**Table of volume per atom, formation energy and maximum atomic spin moment for crystals of space group Immm**

VASP calculations at the PBEsol level provide the volume per atom, formation energy and maximum atomic spin moment listed here for 12 crystals of space group Immm. The column for mean atomic mass is derived from the formula alone.

```
crystal      volume per atom (Å³)  mean atomic mass (u)  formation energy (eV/atom)  max. spin moment of an atom (μB)
LiCo2CuO8                    9.09                    26                       -0.65                              0.87
NbCr4N5                      8.99                    37                       -0.66                              2.37
WMoSi2O8                     9.35                    39                       -2.35                              0.48
Mn3Al4                      13.45                    39                       -0.05                              2.47
Sr3Mn2O5                    13.86                    45                       -2.35                              3.13
Sr2MnO3                     14.34                    46                       -2.45                              3.04
VWO4                        10.44                    50                       -2.26                              1.17
Mn3Fe6Si2Ge                 10.70                    52                       -0.34                              2.48
Hf3Ti3Cr2N8                 10.04                    56                       -1.59                              2.35
Fe2NiCu2                    11.11                    59                        0.10                              2.48
MnCo5NiPt                   11.24                    75                        0.03                              2.88
FeCo5NiPt                   11.19                    76                       -0.01                              2.75
```

As a rule, a larger volume per atom goes with a larger maximum atomic spin moment in this table, though not in every case. Not every pair follows this. For WMoSi2O8, the volume per atom is larger than for NbCr4N5 (9.35 Å³ against 8.99 Å³), but the maximum atomic spin moment is smaller (0.48 μB against 2.37 μB). Another such case involves Mn3Al4 and FeCo5NiPt. Although the volume per atom of Mn3Al4 (13.45 Å³) is larger than that of FeCo5NiPt (11.19 Å³), the maximum atomic spin moment of Mn3Al4 is smaller, at 2.47 μB compared with 2.75 μB. LiCo2CuO8 and NbCr4N5 have nearly the same volume per atom (9.09 Å³ and 8.99 Å³) but clearly different maximum atomic spin moment, 0.87 μB against 2.37 μB.